Calculations with MACE-MPA-0 in MACE supplied the volumes per atom shown here for 12 crystals of space group P2_13. Values of mean atomic mass follow from the formula alone.

```
crystal	mean atomic mass (u)	volume per atom (Å³)
PtBiTe	177.2	25.9
AlPt	111.0	14.7
PdTeSe	104.3	22.6
LaRhSi	90.0	22.3
PdAsSe	86.8	19.3
RhSbS	85.6	18.9
MoGe	84.3	15.7
HfSO	75.5	15.3
NiGe	65.7	13.0
CrGe	62.3	13.8
GaHO2	25.7	7.7
SiO2	20.0	15.9
```

PtBiTe has the largest volume per atom in the table, at 25.9 Å³, and GaHO2 the smallest, at 7.7 Å³. In general, a larger volume per atom goes with a higher mean atomic mass in this table. RhSbS and AlPt run against this tendency: RhSbS has the larger volume per atom of the two (18.9 Å³ against 14.7 Å³), yet its mean atomic mass is lower (85.6 u against 111.0 u). Splitting the table, the 3 crystals that contain oxygen average 13.0 Å³ in volume per atom, while the others average 18.5 Å³.